Below you'll find minimum direct gaps for 16 crystals of two elements. These are calculated values. I used GPAW with LDA. I didn't relax the structures with the method used here. They had been relaxed with PBE beforehand. The mean atomic mass column comes straight from the formula, not from the calculations.

| crystal | structure | minimum direct gap (eV) | mean atomic mass (u) |
|---|---|---|---|
| Si3P4 | P6_3 | 0.533 | 29.7 |
| NaBr | rock salt | 3.683 | 51.4 |
| SnO2 | P4_2/nmc | 0.708 | 50.2 |
| WO3 | ReO3 type | 1.541 | 58.0 |
| SiC3 | R3m | 3.053 | 16.0 |
| GeO2 | Cc | 3.218 | 34.9 |
| CO2 | P6_222 | 6.119 | 14.7 |
| TiO2 | P3_121 | 3.215 | 26.6 |
| SiO2 | P6_222 | 5.522 | 20.0 |
| Te5Se | C2 | 0.214 | 119.5 |
| CdTe | wurtzite | 0.360 | 120.0 |
| CuCl | zinc blende | 0.387 | 49.5 |
| TiO2 | P3_221 | 3.348 | 26.6 |
| MgF2 | Pa-3 | 6.338 | 20.8 |
| Cu2O | Pn-3m | 0.465 | 47.7 |
| TiO2 | P4_2/nmc | 2.467 | 26.6 |

For minimum direct gap, MgF2 is at the top with 6.338 eV. Te5Se is at the bottom with 0.214 eV. There is a rough inverse trend. A larger minimum direct gap mostly comes with a lower mean atomic mass.

The trend breaks for NaBr and Si3P4. Their minimum direct gaps are 3.683 eV and 0.533 eV, their mean atomic masses 51.4 u and 29.7 u. So NaBr has the larger minimum direct gap but a higher mean atomic mass. Another case is WO3 against CuCl. With 1.541 eV against 0.387 eV, WO3 has the larger minimum direct gap. Even so, its mean atomic mass is higher: 58.0 u for WO3 and 49.5 u for CuCl.